Films with (010) faces: work function and density of states near the Fermi level

Calculations with PBE in GPAW 26.7.0 with local orbitals gave the work function and density of states near the Fermi level shown here. The set covers 11 films with (010) faces. Before these calculations, the geometries were relaxed with PBEsol.

```
crystal          crystal structure                     film  work function (eV)  DOS within 0.2 eV of the Fermi level (states/eV per atom)
Pt4Si2GeSn(010)                  –  12 Å, Sn at the surface                4.43                                                       0.41
PdPt4Si2Ge(010)                  –  12 Å, Pd at the surface                4.80                                                       0.31
AuPdSn8(010)                     –  12 Å, Sn at the surface                4.02                                                       0.45
Pt2SiGe(010)                     –  12 Å, Ge at the surface                4.66                                                       0.45
WMo(010)                      Cmmm                   11.1 Å                4.62                                                       0.73
Zr2GaBi(010)                  Amm2                    7.8 Å                3.82                                                       1.05
Pt4Si2GePb(010)                  –  12 Å, Pb at the surface                4.08                                                       0.40
TiSi(010)                     Cmmm                   22.7 Å                3.56                                                       0.60
SrPb(010)                     Cmcm                    6.1 Å                2.29                                                       0.43
Li3Ga2Pd(010)                    –   9 Å, Pd at the surface                4.30                                                       0.49
Ti5Si2Ge8(010)                   –  11 Å, Si at the surface                4.60                                                       0.52
```

The density of states near the Fermi level gives no useful guide to the work function for these crystals. The density of states near the Fermi level spans from 0.31 states/eV per atom for PdPt4Si2Ge(010) to 1.05 states/eV per atom for Zr2GaBi(010). Mean density of states near the Fermi level: 0.39 states/eV per atom for the 4 crystals that contain platinum, 0.61 states/eV per atom for the others.